Results for point defects in crystals that contain indium: defect formation energy and maximum shift of a host atom

The values below were calculated, not measured. They cover defect formation energy and maximum shift of a host atom for 10 point defects in crystals that contain indium and were obtained with PET-MAD-S 1.6 in UPET 0.3.1.

| crystal | crystal structure | defect | defect formation energy (eV) | max. shift of a host atom (Å) |
|---|---|---|---|---|
| InTe | rock salt | Te vacancy, cell of 31 atoms | 0.70 | 1.33 |
| Al5Ga2InN8 | P-42m | In-on-Al antisite (site 2 of 2), cell of 32 atoms | 3.76 | 0.19 |
| In2AsP | P-4m2 | In interstitial, cell of 33 atoms | 2.56 | 0.23 |
| Ga4In2Sb3P3 | Pmm2 | Ga vacancy (next to 4 P), cell of 23 atoms | 3.64 | 0.57 |
| In4Te3 | R-3m | In-on-Te antisite (site 2 of 2), cell of 28 atoms | 1.68 | 0.24 |
| AlGa2InP4 | I-42m | Li interstitial, cell of 33 atoms | −0.51 | 0.13 |
| InB4Sb4P | I-4 | Sb vacancy, cell of 29 atoms | 1.25 | 2.47 |
| Al2Ga3InN6 | P3m1 | In-on-Ga antisite (site 2 of 3), cell of 36 atoms | 1.38 | 0.16 |
| AlIn7N8 | Cm | In interstitial, cell of 33 atoms | 6.19 | 0.85 |
| Li3In | I4/mmm | Li vacancy (site 2 of 2), cell of 31 atoms | 0.98 | 0.11 |

The data gave no sign of a clear link between maximum shift of a host atom and defect formation energy. Of the crystals listed, the In interstitial in AlIn7N8 had the highest defect formation energy, 6.19 eV, and the Li interstitial in AlGa2InP4 the lowest defect formation energy, −0.51 eV. A mean defect formation energy of 3.78 eV was found for the 3 crystals that contain nitrogen, and of 1.47 eV for the others. Defect energies are for neutral defects, with atoms taken from or given to the pure elements.